We calculate the transverse speed of sound and longitudinal speed of sound of 13 crystals of two elements. We use PET-OMat-S and run the calculations in UPET. The table below shows the results.

| crystal | structure | transverse speed of sound (km/s) | longitudinal speed of sound (km/s) |
|---|---|---|---|
| BiSb3 | Fm-3m | 1.057 | 2.86 |
| Cu2Pb | I4/mmm | 1.121 | 2.97 |
| GeSb | rock salt | 1.726 | 3.75 |
| VPt4 | I4/m | 2.122 | 4.34 |
| Li2In | Cmcm | 2.361 | 3.84 |
| Al7Ag | Fm-3m | 2.405 | 5.27 |
| LaSc7 | P-6m2 | 2.502 | 4.61 |
| SrNi5 | P6/mmm | 2.748 | 5.06 |
| Li2Mg | Cmcm | 2.797 | 5.44 |
| Al3Co | R-3m | 3.562 | 6.52 |
| YAl3 | Cu3Au type | 3.900 | 6.33 |
| SiO2 | P3_221 | 4.179 | 6.25 |
| Si5C | P3m1 | 4.939 | 8.49 |

As a rule, a higher transverse speed of sound comes with a higher longitudinal speed of sound. The rule is a tendency, not a law. Al3Co has a transverse speed of sound of 3.562 km/s and a longitudinal speed of sound of 6.52 km/s. SiO2 has a higher transverse speed of sound, 4.179 km/s. Its longitudinal speed of sound, 6.25 km/s, is nonetheless lower. This pair goes against the trend. Si5C has the highest transverse speed of sound in the table, at 4.939 km/s. BiSb3 has the lowest, at 1.057 km/s.